**Table of estimated Vickers hardness and formation energy for crystals that contain phosphorus**

The table below lists the estimated Vickers hardness and formation energy of 10 crystals that contain phosphorus, all calculated with PET-MAD-S 1.6 in UPET.

```
crystal        structure  estimated Vickers hardness (GPa)  formation energy (eV/atom)
Al5Ga2As5P2          R3m                              6.34                      -0.594
Al2GaInSbAsP2         Pm                              5.08                      -0.397
In5As3P2            Imm2                              3.98                      -0.375
In3As2P           Cmc2_1                              4.18                      -0.373
AlIn3SbP3           Amm2                              4.31                      -0.357
Al2In3Sb2P3           Cm                              4.50                      -0.350
Ga6Sb3AsP2          P3m1                              5.55                      -0.304
GaIn3SbP3            R3m                              4.61                      -0.301
Ga6Sb4AsP             Cm                              5.26                      -0.289
GaIn3Sb3P            R3m                              3.55                      -0.228
```

With 6.34 GPa, Al5Ga2As5P2 shows the highest estimated Vickers hardness in the table, while the lowest estimated Vickers hardness, 3.55 GPa, belongs to GaIn3Sb3P. No clear relation between the formation energy and the estimated Vickers hardness is apparent in this table. Averaged over the 7 entries that contain indium, the estimated Vickers hardness is 4.32 GPa, whereas the remaining crystals average 5.72 GPa.